Crystals of space group R3m that contain sulfur: Poisson's ratio, elastic constant C13 and elastic constant C44

This table covers 11 crystals of space group R3m that contain sulfur. For each crystal it gives the Poisson's ratio, elastic constant C13 and elastic constant C44. The values come from calculations with PET-OMat-S, run in UPET.

| crystal | Poisson's ratio | C13 (GPa) | C44 (GPa) |
|---|---|---|---|
| ZnBe3Se3S | 0.2414 | 35.66 | 40.60 |
| YNbCS | 0.2573 | 95.30 | 92.16 |
| ZnAlPS | 0.2650 | 38.43 | 37.01 |
| ZnAlAsS | 0.2650 | 33.32 | 32.41 |
| ZnAlSbS | 0.2742 | 26.46 | 25.14 |
| Sn4Te3S5 | 0.2925 | 19.31 | 16.94 |
| Mg2Zn5Te6S | 0.3120 | 23.68 | 14.74 |
| Zn5Hg2Te6S | 0.3135 | 24.72 | 15.95 |
| CdZnS2 | 0.3205 | 37.42 | 21.00 |
| Cd5Se4S | 0.3471 | 30.84 | 13.40 |
| Cd5Hg3SeS7 | 0.3483 | 33.80 | 14.78 |

The highest Poisson's ratio belongs to Cd5Hg3SeS7. The lowest Poisson's ratio belongs to ZnBe3Se3S. Crystals with a higher elastic constant C44 mostly have a lower Poisson's ratio.

CdZnS2 and Mg2Zn5Te6S go against this tendency. The elastic constant C44 of CdZnS2 is higher, at 21.00 GPa against 14.74 GPa. Yet its Poisson's ratio is higher, at 0.3205 against 0.3120. Consider the 3 crystals that contain cadmium. Their Poisson's ratio has a mean of 0.3386. The other crystals have a mean Poisson's ratio of 0.2776.